### Data set of Poisson's ratio, formation energy and shear modulus for crystals that contain strontium

For 11 crystals that contain strontium, the table reports the Poisson's ratio, formation energy and shear modulus. These are calculated values: SevenNet 0.13.0 was used with SevenNet-0 throughout.

| crystal | Poisson's ratio | formation energy (eV/atom) | shear modulus (GPa) |
|---|---|---|---|
| BaSrHfTiO6 (Amm2) | 0.256 | −3.28 | 74.1 |
| Sr2ScNbO6 (P4/mmm) | 0.274 | −3.07 | 77.3 |
| Sr4TaNbAl2O12 (I4/mmm) | 0.249 | −3.00 | 100.1 |
| SrTi2SnO6 (Fm-3m) | 0.275 | −2.70 | 88.8 |
| Ba3SrCa2O6 (P-62m) | 0.325 | −2.59 | 29.3 |
| Ba3Sr2CaO6 (P-62m) | 0.315 | −2.58 | 30.4 |
| Sr2ZrPbO6 (C2/m) | 0.298 | −2.50 | 57.9 |
| Sr3PbO4 (Pm-3m) | 0.279 | −2.32 | 38.2 |
| BaSrO4 (Pmmn) | 0.271 | −1.91 | 36.5 |
| SrPb3O4 (Pm-3m) | 0.303 | −1.43 | 35.5 |
| RbSrAu10 (P6/mmm) | 0.396 | −0.32 | 17.3 |

In most cases, a crystal whose shear modulus is higher has a Poisson's ratio that is lower, although there are exceptions. Not every pair follows the trend. SrTi2SnO6, whose shear modulus is higher than that of BaSrHfTiO6 (88.8 GPa versus 74.1 GPa), has a Poisson's ratio of 0.275, which is higher than the 0.256 found for BaSrHfTiO6. The same kind of exception appears for Sr2ZrPbO6 and BaSrO4. Although Sr2ZrPbO6 has the higher shear modulus, with 57.9 GPa against 36.5 GPa, the Poisson's ratio of Sr2ZrPbO6 is higher, at 0.298 compared with 0.271 for BaSrO4. Of all crystals in the table, Sr4TaNbAl2O12 has the highest shear modulus (100.1 GPa) and RbSrAu10 the lowest (17.3 GPa).